Point defects in crystals that contain molybdenum and their calculated distance to the site's neighbours, density of states near the Fermi level and change in volume per atom

In a series of unnamed-code calculations with HISS, the distance to the site's neighbours, density of states near the Fermi level and change in volume per atom were determined for 10 point defects in crystals that contain molybdenum, and the table summarizes the outcome.

| crystal | crystal structure | defect | mean distance to neighbours (Å) | DOS within 0.4 eV of the Fermi level (states/eV per atom) | change in volume (%) |
|---|---|---|---|---|---|
| Ir3Mo | P6_3/mmc | Ag-doped, cell of 24 atoms | 2.7466 | 0.45 | 0.86 |
| Mo3Sn | Pm-3n | Ga-doped, cell of 32 atoms | 2.7585 | 0.42 | −1.08 |
| Mo2C | P-31m | Si-doped, cell of 27 atoms | 2.4119 | 0.41 | 3.44 |
| Mo | bcc | 3.12% Sr | 2.8339 | 0.41 | 1.89 |
| Mo3Ge | Pm-3n | 8.33% W | 2.8431 | 0.38 | 0.14 |
| MoP | WC type | Lu-doped, cell of 36 atoms | 2.5522 | 0.30 | 2.11 |
| TaMoN | P4/nmm | V-doped, cell of 24 atoms | 2.1915 | 0.22 | −1.17 |
| Al5Mo | P6_322 | W-doped, cell of 36 atoms | 2.7664 | 0.14 | 0.03 |
| MoP2 | Cmc2_1 | Br-doped, cell of 36 atoms | 2.3536 | 0.11 | 1.47 |
| MoSi2 | I4/mmm | W-doped, cell of 27 atoms | 2.5909 | 0.05 | 0.12 |

Within the table, Si-doped Mo2C has the largest change in volume per atom, at 3.44 %, while V-doped TaMoN has the smallest, at −1.17 %. In the present set, the change in volume per atom varies without any clear dependence on the density of states near the Fermi level.